### Band gaps across crystals of space group P-4m2 that contain fluorine

For 8 crystals of space group P-4m2 that contain fluorine we calculated the band gaps with PBEsol in GPAW, and the results are gathered in the table below. These calculations start from structures that had already been relaxed with PBE. Note on the columns: the mean atomic mass follows from the formula alone and does not depend on the calculations.

```
crystal   mean atomic mass (u)  band gap (eV)
Cu2NF                     40.0          0.000
V3C2F                     32.6          0.000
Al3C2F                    20.7          0.000
Ti3C2F                    31.1          0.000
TaInN2F2                  60.3          1.217
YTaN2F2                   56.0          1.921
LuTaN2F2                  70.3          2.178
ScTaN2F2                  48.7          2.414
```

The band gap and the mean atomic mass broadly move together here, with a larger band gap typically paired with a higher mean atomic mass. One exception to this is ScTaN2F2, which has a larger band gap than TaInN2F2 (2.414 eV against 1.217 eV), yet its mean atomic mass of 48.7 u is lower than the 60.3 u of TaInN2F2. Taken as a group, the 4 crystals that contain tantalum have a mean band gap of 1.933 eV, the others one of 0.000 eV.